This table gives 8 crystals that contain tungsten with their Young's modulus, elastic constant C44, formation energy and elastic constant C33, calculated in the unnamed code with HSE06.

```
crystal,structure,Young's modulus (GPa),C44 (GPa),formation energy (eV/atom),C33 (GPa)
Au4W,I4/m,100.9,34.03,0.519,215
Ni4W,I4/m,272.4,148.29,0.058,346
CdWN2,P6_3/mmc,264.3,49.55,-0.029,381
Nb5WMo4,P4/mmm,201.5,49.77,-0.120,414
TaW2Mo3,P4/mmm,360.4,118.34,-0.114,514
WB,I4_1/amd,575.8,254.05,-0.389,645
WMo3N4,P-3m1,621.3,257.86,-0.307,849
Ta3WN4,P-6m2,592.1,215.50,-0.978,869
```

The formation energy of Au4W, 0.519 eV/atom, is the highest in the table. That of Ta3WN4, -0.978 eV/atom, is the lowest. Formation energy tends to be lower where elastic constant C33 is higher. One exception: the elastic constant C33 of TaW2Mo3 is higher than that of Nb5WMo4, 514 GPa against 414 GPa, yet its formation energy, -0.114 eV/atom, is higher than -0.120 eV/atom. Crystals that contain nitrogen (3 of them) average -0.438 eV/atom in formation energy. The others average -0.009 eV/atom.